**Formation energy and mean nearest-neighbour distance of crystals that contain tantalum**

Calculation setup: PBEsol, code GPAW 26.7.0. The table gives formation energy and mean nearest-neighbour distance for 7 crystals that contain tantalum. Unlike the other columns, mean atomic mass follows from the formula and was not calculated.

```
crystal    structure  formation energy (eV/atom)  mean nearest-neighbour distance (Å)  mean atomic mass (u)
TaWSi4          C2/m                      -0.476                               2.6321                 79.52
Ta3NbC4        Pm-3m                      -0.660                               2.2219                 85.47
TaNb4N5        P-6m2                      -1.358                               2.2119                 62.26
Ba2TaBiO6        R-3                      -2.589                               2.1714                 76.06
NaLiTa2O6     P4/mmm                      -2.625                               2.1322                 48.78
Ta3WO8          Cmmm                      -2.450                               2.0013                 71.22
TaVO5         P2_1/m                      -2.530                               1.7963                 44.56
```

As a rule, mean nearest-neighbour distance and mean atomic mass go up together here: a larger mean nearest-neighbour distance mostly comes with a higher mean atomic mass. Compare TaWSi4 with Ta3NbC4: mean nearest-neighbour distance 2.6321 Å against 2.2219 Å, so TaWSi4 has the larger mean nearest-neighbour distance. Its mean atomic mass, 79.52 u, is still lower than the 85.47 u of Ta3NbC4. Of all entries, TaWSi4 has the largest mean nearest-neighbour distance, at 2.6321 Å. TaVO5 has the smallest, at 1.7963 Å. Ta3NbC4 and TaNb4N5 have nearly the same mean nearest-neighbour distance (2.2219 Å and 2.2119 Å) but clearly different mean atomic mass (85.47 u and 62.26 u).